Worked example: maximum shift of a host atom, defect formation energy and outward shift of the neighbours of aluminium vacancies

We look at 19 aluminium vacancies. The table gives their maximum shift of a host atom, defect formation energy and outward shift of the neighbours. The values were calculated in UPET with PET-OMat-S+D3(BJ).

```
crystal	crystal structure	defect	max. shift of a host atom (Å)	defect formation energy (eV)	mean outward shift of neighbours (Å)
Al2SeS	P-6m2	Al vacancy (next to 1 Al and 3 S), cell of 31 atoms	1.252	2.665	-0.628
AlIn3Sb2P2	R3m	Al vacancy, cell of 31 atoms	2.095	1.429	-0.470
AlIn3SbP3	Amm2	Al vacancy, cell of 31 atoms	0.497	2.919	-0.393
AlSb	Cmc2_1	Al vacancy, −1% biaxial strain in the (10-10) plane, cell of 31 atoms	0.429	2.342	-0.368
Al2GaAs3	P3m1	Al vacancy (site 1 of 2), +1% biaxial strain in the (0001) plane, cell of 53 atoms	0.432	3.670	-0.298
AlIn3P4	Pmm2	Al vacancy, cell of 31 atoms	0.415	4.825	-0.290
Al3In3Sb4As2	P3m1	Al vacancy (site 2 of 3), cell of 47 atoms	0.624	2.427	-0.248
Al5AsP4	R3m	Al vacancy (site 3 of 5), cell of 29 atoms	0.274	5.115	-0.152
Al4AsP3	Cm	Al vacancy (site 2 of 4), cell of 31 atoms	0.207	5.352	-0.135
Al2InP3	P3m1	Al vacancy (site 2 of 2), cell of 23 atoms	0.261	4.890	-0.097
YSc2Al3N6	Cm	Al vacancy (6-fold site), cell of 23 atoms	1.476	6.856	0.118
Al5GaN6	P3m1	Al vacancy (site 1 of 5), cell of 47 atoms	0.200	9.009	0.187
Al2CS	R3m	Al vacancy (3-fold site), −2% biaxial strain in the (0001) plane, cell of 27 atoms	0.190	6.147	0.189
Al2Ga3InN6	Cm	Al vacancy (site 1 of 2), cell of 35 atoms	0.297	9.620	0.191
NaAlSi2O6	C2/c	Al vacancy, cell of 39 atoms	0.277	13.257	0.193
Al5InN6	Cm	Al vacancy (site 4 of 5), cell of 35 atoms	0.297	9.485	0.203
Al3InO6	R3	Al vacancy (site 1 of 3), cell of 39 atoms	0.431	11.627	0.205
AlGaIn2N4	P3m1	Al vacancy, cell of 31 atoms	0.341	8.312	0.230
AlInCdO4	Imma	Al vacancy, cell of 27 atoms	0.382	11.325	0.325
```

Of all the crystals, the Al vacancy in AlInCdO4 has the largest outward shift of the neighbours. It is 0.325 Å. At the other end stands the Al vacancy in Al2SeS, with −0.628 Å. Sort the crystals by outward shift of the neighbours. The defect formation energy then mostly grows as well. So a larger outward shift of the neighbours tends to mean a higher defect formation energy. The trend fails for the Al vacancy in AlGaIn2N4 and the Al vacancy in Al2Ga3InN6. Their outward shift of the neighbours values are 0.230 Å and 0.191 Å. Their defect formation energy values are 8.312 eV and 9.620 eV. The defect formation energy of the Al vacancy in AlGaIn2N4 is lower, although its outward shift of the neighbours is larger. On average, the outward shift of the neighbours is −0.370 Å for the crystals that contain antimony, of which there are 4. It is 0.016 Å for the rest.

We treat neutral defects only. Atoms are exchanged with the pure elements, and the energies are given on that basis.